Crystals that contain oxygen: maximum atomic spin moments

The maximum atomic spin moments given here for 12 crystals that contain oxygen come from r2SCAN calculations in VASP 6.6.1. Before these calculations, each structure was relaxed with PBE+U. The mean atomic mass is taken from the formula, not from any calculation.

<table>
<tr><th>crystal</th><th>max. spin moment of an atom (μB)</th><th>mean atomic mass (u)</th></tr>
<tr><td>Li2Co3BiO8 (R-3m)</td><td>0.0</td><td>37.69</td></tr>
<tr><td>BaCrSi2O7 (Cmcm)</td><td>2.0</td><td>32.50</td></tr>
<tr><td>Sr4CrRuO8 (Cmmm)</td><td>2.6</td><td>45.11</td></tr>
<tr><td>KSrCrO3 (Cmce)</td><td>2.7</td><td>37.79</td></tr>
<tr><td>MgCoO2 (P2_1/m)</td><td>2.7</td><td>28.81</td></tr>
<tr><td>Cr2W2O9 (Fddd)</td><td>2.8</td><td>47.36</td></tr>
<tr><td>LaMgCrO4 (P4/nmm)</td><td>2.8</td><td>39.89</td></tr>
<tr><td>TiCrBiO5 (C2/m)</td><td>2.8</td><td>48.60</td></tr>
<tr><td>Na3CrCo2O6 (C2/m)</td><td>2.9</td><td>27.90</td></tr>
<tr><td>NaFeAsO4 (R-3)</td><td>3.7</td><td>31.11</td></tr>
<tr><td>Li6MnO4 (P4_2/nmc)</td><td>4.4</td><td>14.60</td></tr>
<tr><td>Nb2MnCu2O8 (C2/c)</td><td>4.5</td><td>38.14</td></tr>
</table>

The largest maximum atomic spin moment belongs to Nb2MnCu2O8 (4.5 μB), the smallest maximum atomic spin moment to Li2Co3BiO8 (0.0 μB). No clear link between maximum atomic spin moment and mean atomic mass appears here. The maximum atomic spin moment averages 1.9 μB among the 3 crystals that contain cobalt and 3.1 μB among the others.